Below are Young's modulus, maximum zone-centre phonon frequency without LO shift, bulk modulus and elastic constant C13 of 9 crystals of space group P3m1. The values come from PET-MAD-S 1.6 calculations run in UPET 0.3.1.

| crystal | Young's modulus (GPa) | max. phonon at Γ, no LO shift (cm⁻¹) | bulk modulus (GPa) | C13 (GPa) |
|---|---|---|---|---|
| CuAuSnBi | 70.1 | 183.78 | 81.6 | 59.3 |
| CuAuPd2Sn | 34.3 | 214.85 | 119.2 | 79.1 |
| Ti2Ta | 103.9 | 266.80 | 121.5 | 88.0 |
| Si5Pb3 | 38.4 | 498.60 | 37.5 | 20.6 |
| Ta3VC2 | 295.7 | 628.32 | 231.2 | 144.3 |
| TiTa5Al2C4 | 271.5 | 662.12 | 165.6 | 120.4 |
| Si2GeSnC2 | 192.2 | 782.71 | 124.1 | 65.7 |
| AlWC2 | 123.8 | 794.02 | 158.5 | 161.0 |
| NbSi4C5 | 320.4 | 867.28 | 204.5 | 77.9 |

A higher Young's modulus generally goes with a higher maximum zone-centre phonon frequency without LO shift, though not in every case. Ta3VC2 and AlWC2 break the pattern. Young's modulus: 295.7 GPa for Ta3VC2, 123.8 GPa for AlWC2. Maximum zone-centre phonon frequency without LO shift: 628.32 cm⁻¹ for Ta3VC2, 794.02 cm⁻¹ for AlWC2, so the maximum zone-centre phonon frequency without LO shift of Ta3VC2 is lower. Maximum zone-centre phonon frequency without LO shift ranges from 183.78 cm⁻¹ for CuAuSnBi to 867.28 cm⁻¹ for NbSi4C5.